Surface energy, maximum atomic spin moment and density of states near the Fermi level for a set of films with (001) faces

Listed are 6 films with (001) faces together with their surface energy, maximum atomic spin moment and density of states near the Fermi level. The values were calculated in VASP 6.6.1 with PBE.

| crystal | crystal structure | film | surface energy (J/m²) | max. spin moment of an atom (μB) | DOS within 0.2 eV of the Fermi level (states/eV per atom) |
|---|---|---|---|---|---|
| MnO2(001) | rutile | 4.3 Å | 1.976 | 3.04 | 0.7 |
| Fe(001) | bcc | 4.2 Å | 2.483 | 2.93 | 1.2 |
| Fe2Ni3(001) | Immm | 19.0 Å | 2.317 | 2.70 | 1.0 |
| Co(001) | fcc | 3.5 Å | 2.419 | 1.77 | 1.2 |
| Sr2VO4(001) | I4/mmm | 19.2 Å | 0.597 | 0.83 | 0.4 |
| CoSe2(001) | Pa-3 | 8.8 Å | 0.398 | 0.71 | 0.5 |

Of all entries, the surface energy is highest for Fe(001) and lowest for CoSe2(001), the values being 2.483 J/m² and 0.398 J/m² respectively. The density of states near the Fermi level and the surface energy tend to increase together: where the density of states near the Fermi level is higher, the surface energy is mostly higher too. An exception is CoSe2(001) compared with Sr2VO4(001): its density of states near the Fermi level is higher, 0.5 states/eV per atom against 0.4 states/eV per atom, yet its surface energy, 0.398 J/m², is lower than the 0.597 J/m² of Sr2VO4(001).